# Point defects in crystals that contain oxygen: distance to the site's neighbours and change in volume per atom

The following table collects calculated values of the distance to the site's neighbours and change in volume per atom for 9 point defects in crystals that contain oxygen. Each value was obtained with PET-OMat-S, as implemented in UPET.

\begin{tabular}{lrrrr}
\hline
crystal & crystal structure & defect & mean distance to neighbours (Å) & change in volume (\%) \\
\hline
CuO & P4\_2/mmc & 6.25\% Ag & 2.203 & 2.115 \\
Ba2ZrSnO6 & P4/mmm & La-doped, cell of 40 atoms & 2.293 & 3.812 \\
Zr3HfO8 & Amm2 & Nb-doped, cell of 24 atoms & 2.009 & -1.279 \\
CdSnO3 & R-3 & Bi-doped, cell of 40 atoms & 2.254 & 1.553 \\
MgZn2CdO4 & Pm & Li-doped, cell of 32 atoms & 2.006 & -0.505 \\
LaCuSeO & P4/nmm & 25\% Sr & 2.473 & 2.971 \\
MgZn3O4 & P3m1 & Al-doped, cell of 48 atoms & 1.816 & -0.348 \\
BaTiO3 & Cmm2 & V-doped, +3\% biaxial strain in the (110) plane, cell of 30 atoms & 1.748 & 0.011 \\
Mg4ZnO5 & I4/m & In-doped, cell of 40 atoms & 2.243 & 3.220 \\
\hline
\end{tabular}

A larger distance to the site's neighbours usually goes together with a larger change in volume per atom in this table. The tendency does not hold for Nb-doped Zr3HfO8 and V-doped BaTiO3. Of the two, Nb-doped Zr3HfO8 has the larger distance to the site's neighbours, at 2.009 Å compared with 1.748 Å. Its change in volume per atom, however, is smaller: -1.279 % compared with 0.011 %. The distance to the site's neighbours ranges from 1.748 Å for V-doped BaTiO3 to 2.473 Å for LaCuSeO with 25% Sr.